## Point defects in crystals that contain cobalt compared by distance to the site's neighbours, maximum atomic spin moment and change in volume per atom

Listed below are 14 point defects in crystals that contain cobalt, each with its distance to the site's neighbours, maximum atomic spin moment and change in volume per atom, all calculated with PBE as implemented in the unnamed plane-wave code.

\begin{tabular}{lrrrrr}
\hline
crystal & crystal structure & defect & mean distance to neighbours (Å) & max. spin moment of an atom (μB) & change in volume (\%) \\
\hline
Fe5Co & Cmmm & 25\% Ni & 2.461 & 2.51 & -0.1 \\
Ti4Co7Ge6 & Im-3m & 14.3\% Au & 2.549 & 0.63 & 4.7 \\
Co3RuSi4 & R3 & Zn-doped, cell of 32 atoms & 2.638 & 0.00 & 1.1 \\
TaNb2Co8Ni & Pmm2 & 12.5\% Mn & 2.591 & 1.60 & 0.5 \\
Fe3CoNi3Pt5 & P2/m & 16.7\% Al & 2.673 & 3.17 & 0.1 \\
CoNi3O4 & Cmmm & Ga-doped, cell of 32 atoms & 2.026 & 2.50 & 0.6 \\
MnCoNiPd & Pmmm & 12.5\% Zn & 2.655 & 3.38 & 0.8 \\
V2CoNiSi2 & P-4m2 & Nb-doped, cell of 24 atoms & 2.629 & 0.47 & 1.7 \\
Fe3Co4Ni5 & Pmmm & 20\% Ga & 2.561 & 2.72 & 2.0 \\
MnFe6Co & P4/mmm & Cu-doped, cell of 32 atoms & 2.489 & 2.38 & 0.0 \\
TaCo2 & cubic Laves & Ni-doped, cell of 24 atoms & 2.385 & 0.34 & 0.1 \\
Fe2CoNiB4 & Pm & Mo-doped, cell of 32 atoms & 2.234 & 1.11 & 2.5 \\
MnFe2Co & P2/m & 25\% Ni & 2.482 & 2.64 & 2.3 \\
FeCo6Ni5 & P3m1 & 20\% Pd & 2.613 & 2.55 & 4.3 \\
\hline
\end{tabular}

The change in volume per atom is largest for Ti4Co7Ge6 with 14.3% Au, at 4.7 %, and smallest for Fe5Co with 25% Ni, at -0.1 %. The change in volume per atom and the maximum atomic spin moment show no discernible correlation here.